For 12 point defects in crystals that contain indium, distance to the site's neighbours and change in volume per atom were computed using PBE in VASP 6.6.1, and the results are collected below.

```
crystal     crystal structure                      defect  mean distance to neighbours (Å)  change in volume (%)
In2SbP                    R3m                     14.3% C                            2.269                  -3.6
In                     I4/mmm                    12.5% Ga                            3.349                  -3.6
In2O3                    R-3c                      25% Ge                            2.009                  -3.5
InCu3O2                  R-3m   N-doped, cell of 24 atoms                            1.837                  -1.5
AlGaInAs3                P3m1  Mg-doped, cell of 24 atoms                            2.577                  -1.1
AlGa2InSb4                 Pm  Hg-doped, cell of 32 atoms                            2.803                  -1.0
AlIn2P3                  P3m1                      25% Hg                            2.564                  -0.6
Al5In2P7                  R3m  Zn-doped, cell of 42 atoms                            2.418                  -0.2
InAlN2                     Cm   C-doped, cell of 36 atoms                            2.108                   0.6
Al2Ga3InN6                 Cm   C-doped, cell of 24 atoms                            2.046                   0.9
Al2GaInN4                  Pm                     12.5% C                            2.018                   2.0
GaIn4Sb5                  R3m                      20% Te                            2.975                   3.9
```

Of all entries, In with 12.5% Ga has the largest distance to the site's neighbours (3.349 Å) and N-doped InCu3O2 the smallest (1.837 Å). For these entries, distance to the site's neighbours and change in volume per atom appear unrelated. The 3 crystals that contain nitrogen have a mean distance to the site's neighbours of 2.057 Å. The others average 2.533 Å. The distance to the site's neighbours hardly separates In2O3 with 25% Ge (2.009 Å) from C-doped Al2Ga3InN6 (2.046 Å), yet the change in volume per atom does: -3.5 % against 0.9 %.